Let me start with what is in the table: 13 crystals of space group I2_12_12_1 and their lattice parameter b and lattice parameter a, each value from a SIESTA calculation with LDA.

| crystal | b (Å) | a (Å) |
|---|---|---|
| InAgTeSe | 6.266 | 6.1431 |
| InAgPBr | 6.228 | 5.9384 |
| ZnPbSbAs | 6.075 | 6.0872 |
| ZnSnSbAs | 6.017 | 6.0109 |
| CdSnAsP | 5.985 | 5.9187 |
| InCuPI | 5.969 | 5.6893 |
| AlGaSbAs | 5.885 | 5.8832 |
| MgSiAsP | 5.845 | 5.7511 |
| InAg5AuSn | 5.838 | 5.8371 |
| ZnPbAsP | 5.812 | 5.7618 |
| ZnSnAsP | 5.730 | 5.6891 |
| ZnGeAsP | 5.544 | 5.5150 |
| ZnSiAsP | 5.471 | 5.4318 |

Most of the time, the crystal with the larger lattice parameter b is also the one with the larger lattice parameter a. Take InCuPI and InAg5AuSn, though. The lattice parameter b of InCuPI is larger, 5.969 Å to 5.838 Å, but its lattice parameter a, at 5.6893 Å, is smaller than the 5.8371 Å of InAg5AuSn. On average, the 8 crystals that contain phosphorus come to a lattice parameter a of 5.7119 Å, while the remaining crystals average 5.9923 Å. Look at this series, where one element moves down its group and nothing else changes: ZnSiAsP 5.4318 Å, ZnGeAsP 5.5150 Å, ZnSnAsP 5.6891 Å, ZnPbAsP 5.7618 Å. The lattice parameter a goes up every time.